Results for films that contain arsenic: electron affinity and minimum direct gap

The table below lists the electron affinity and minimum direct gap of 8 films that contain arsenic, which I calculated with LDA in SIESTA 5.4.2. The geometries came from an earlier relaxation with PBEsol.

```
crystal,crystal structure,film,electron affinity (eV),minimum direct gap (eV)
AlGa4As4P(010),Cm,7.9 Å,4.23,1.294
Al2SbAs(11-20),R3m,10.5 Å,4.56,0.933
AlGaInAs3(100),Imm2,4.1 Å,3.75,1.514
In2AsP(11-20),R3m,10.6 Å,4.19,0.907
GaAlAs2(11-20),R3m,10.1 Å,4.51,1.090
Ga2AsP(11-20),R3m,3.9 Å,3.78,1.936
B2SbAs(11-20),R3m,3.5 Å,4.22,1.444
GaIn2AsP2(11-20),P3m1,6.2 Å,4.84,0.671
```

The electron affinity ranged from 3.75 eV for AlGaInAs3(100) up to 4.84 eV for GaIn2AsP2(11-20). Crystals with a larger electron affinity mostly had a smaller minimum direct gap. AlGa4As4P(010) and In2AsP(11-20) did not fit this. The electron affinity of AlGa4As4P(010) was larger (4.23 eV against 4.19 eV), but its minimum direct gap was larger, 1.294 eV against 0.907 eV.